**Minimum direct gap and effective electron mass of crystals of space group Cmcm**

Calculated minimum direct gap and effective electron mass are tabulated for 6 crystals of space group Cmcm. Calculations were done with mBJ in VASP. A separate PBEsol relaxation preceded these calculations. The mean atomic mass column is fixed by composition and is not a result of the calculations.

<table>
<tr><th>crystal</th><th>minimum direct gap (eV)</th><th>mean atomic mass (u)</th><th>electron mass (mₑ)</th></tr>
<tr><td>Sb3N5</td><td>1.174</td><td>54.41</td><td>0.13</td></tr>
<tr><td>KAgO2</td><td>2.659</td><td>44.74</td><td>1.66</td></tr>
<tr><td>MgSeO4</td><td>5.541</td><td>27.88</td><td>0.70</td></tr>
<tr><td>TaSbO5</td><td>3.631</td><td>54.67</td><td>0.48</td></tr>
<tr><td>MgSO4</td><td>8.417</td><td>20.06</td><td>0.57</td></tr>
<tr><td>MgTeO4</td><td>3.855</td><td>35.98</td><td>0.64</td></tr>
</table>

A larger minimum direct gap mostly goes with a lower mean atomic mass here. The trend is not followed by TaSbO5 and Sb3N5. The minimum direct gap of TaSbO5 is larger (3.631 eV, against 1.174 eV for Sb3N5), while the mean atomic mass of TaSbO5, at 54.67 u, is higher than the 54.41 u of Sb3N5. Going down a group in the series MgSO4 8.417 eV, MgSeO4 5.541 eV, MgTeO4 3.855 eV, the minimum direct gap goes down at every step. The 3 crystals that contain magnesium have a mean minimum direct gap of 5.938 eV, the others a mean of 2.488 eV.